Listed here are 12 crystals that contain hydrogen with their minimum direct gaps, calculated at the HSE06 level using the unnamed plane-wave code. Before these calculations, I relaxed the crystal structures with PBEsol. The column of mean atomic masses is derived from the formulas alone.

```json
[
  {"crystal": "AlHO2 (Pa-3)", "mean atomic mass (u)": 15, "minimum direct gap (eV)": 7.3},
  {"crystal": "ScHO2 (Pa-3)", "mean atomic mass (u)": 19, "minimum direct gap (eV)": 6.0},
  {"crystal": "NaHO (P2_1/m)", "mean atomic mass (u)": 13, "minimum direct gap (eV)": 4.9},
  {"crystal": "SrCaH4 (Pmn2_1)", "mean atomic mass (u)": 22, "minimum direct gap (eV)": 4.8},
  {"crystal": "KCuH2O2 (C2)", "mean atomic mass (u)": 23, "minimum direct gap (eV)": 4.5},
  {"crystal": "NaCuH2O2 (C2)", "mean atomic mass (u)": 20, "minimum direct gap (eV)": 4.4},
  {"crystal": "Ba2ZnH6 (I4/mmm)", "mean atomic mass (u)": 38, "minimum direct gap (eV)": 3.6},
  {"crystal": "Sr4AlGa3Si4H4 (P3m1)", "mean atomic mass (u)": 44, "minimum direct gap (eV)": 1.5},
  {"crystal": "Ba4AlGa3Si4H4 (P3m1)", "mean atomic mass (u)": 56, "minimum direct gap (eV)": 1.5},
  {"crystal": "Ba8As4H2O (I4/mmm)", "mean atomic mass (u)": 94, "minimum direct gap (eV)": 1.2},
  {"crystal": "AgH2N (I-4)", "mean atomic mass (u)": 31, "minimum direct gap (eV)": 1.2},
  {"crystal": "TlHO2 (Pa-3)", "mean atomic mass (u)": 59, "minimum direct gap (eV)": 0.7}
]
```

AlHO2 has the largest minimum direct gap in the table, at 7.3 eV, while TlHO2 has the smallest, at 0.7 eV. The table shows a general trend of smaller minimum direct gaps in crystals with higher mean atomic masses. Sr4AlGa3Si4H4 does not fit this tendency: its mean atomic mass is higher than that of AgH2N (44 u against 31 u), yet its minimum direct gap is larger (1.5 eV against 1.2 eV).